# Table of density, volume per atom and formation energy for crystals of space group P4/nmm that contain oxygen

The table below lists density, volume per atom and formation energy for 8 crystals of space group P4/nmm that contain oxygen, calculated with MACE-MPA-0 in MACE. The mean atomic mass needs no calculation. It is fixed by the formula.

| crystal | density (g/cm³) | volume per atom (Å³) | mean atomic mass (u) | formation energy (eV/atom) |
|---|---|---|---|---|
| P2Te2O | 5.3 | 20.97 | 66.63 | 0.06 |
| BaSrZrTiO6 | 5.5 | 13.83 | 46.00 | −3.31 |
| LaHO | 5.6 | 15.35 | 51.97 | −2.37 |
| YZnAsO | 5.9 | 17.37 | 61.30 | −1.87 |
| BaCaLuAsO6 | 6.6 | 13.11 | 52.33 | −2.74 |
| LaCuSeO | 6.7 | 18.40 | 74.36 | −2.10 |
| BaZrNbPbO6 | 7.1 | 14.64 | 62.47 | −2.72 |
| CeRuPO | 7.4 | 16.08 | 72.04 | −2.12 |

Volume per atom is largest for P2Te2O (20.97 Å³) and smallest for BaCaLuAsO6 (13.11 Å³). Volume per atom and formation energy tend to rise together: where volume per atom is larger, formation energy is usually higher. An exception: BaSrZrTiO6 has a volume per atom of 13.83 Å³ against 13.11 Å³ for BaCaLuAsO6, so the larger value, but a formation energy of −3.31 eV/atom against −2.74 eV/atom, which is lower. Of the crystals, 3 contain barium. Their volume per atom averages 13.86 Å³, against 17.63 Å³ for the remainder.